The table lists transverse speed of sound, formation energy, shear modulus and volume per atom for 21 crystals that contain germanium. All values were calculated at the SevenNet-l3i5 level with SevenNet 0.13.0.

| crystal | structure | transverse speed of sound (km/s) | formation energy (eV/atom) | shear modulus (GPa) | volume per atom (Å³) |
|---|---|---|---|---|---|
| Sr2SiGeO6 | Pmma | 4.470 | -2.437 | 114.63 | 10.77 |
| ZrGeO4 | P-42_1m | 4.173 | -2.367 | 95.42 | 11.51 |
| GeCO4 | Cc | 3.082 | -1.227 | 33.90 | 11.53 |
| ZrGeO4 | P2_1/m | 2.856 | -2.384 | 42.94 | 11.98 |
| Ni6Ir2Si7Ge | Pm | 2.509 | -0.534 | 50.59 | 12.99 |
| VFeIrGe | F-43m | 2.055 | -0.232 | 49.24 | 13.23 |
| Ti4Ni4Si3Ge | Pm | 3.266 | -0.833 | 64.12 | 13.43 |
| Na4SiGeO6 | Cm | 3.217 | -2.077 | 29.84 | 13.85 |
| LuYGe2O7 | C2 | 2.899 | -2.630 | 46.88 | 14.10 |
| Si5Ge2SnC4 | Cm | 3.555 | 0.279 | 54.30 | 14.57 |
| W3Si2Ge4 | Fmm2 | 2.869 | -0.083 | 92.43 | 14.76 |
| SiGeSnO6 | P1 | 2.274 | -1.901 | 19.87 | 15.15 |
| Al2Pt9Ge | P-3m1 | 1.906 | -0.562 | 62.03 | 15.25 |
| YCu2SiGe | I4mm | 2.698 | -0.565 | 46.67 | 16.41 |
| VCd2Ge | P4/mmm | 1.131 | 0.226 | 10.01 | 18.47 |
| SiGe | zinc blende | 3.229 | 0.023 | 39.86 | 21.87 |
| SiGe | Pmm2 | 3.199 | 0.005 | 38.95 | 21.91 |
| Si2Ge11Sn3 | Pm | 2.158 | 0.049 | 23.00 | 25.46 |
| Sc2Ge3Te3Se3 | C2/m | 2.148 | -0.686 | 25.21 | 25.61 |
| MgGeAs2 | Pna2_1 | 2.064 | -0.280 | 17.03 | 25.63 |
| GeSnTeSe | R3m | 1.589 | -0.268 | 14.57 | 28.61 |

On the whole, the volume per atom is smaller in crystals whose shear modulus is higher. An example against the trend: Al2Pt9Ge has a shear modulus of 62.03 GPa, GeCO4 one of 33.90 GPa. The volume per atom of Al2Pt9Ge is 15.25 Å³, which is larger than 11.53 Å³ for GeCO4. The highest shear modulus in the table belongs to Sr2SiGeO6, at 114.63 GPa. The lowest belongs to VCd2Ge, at 10.01 GPa.

These results say nothing about whether each crystal can actually be made. Some are known only from calculations.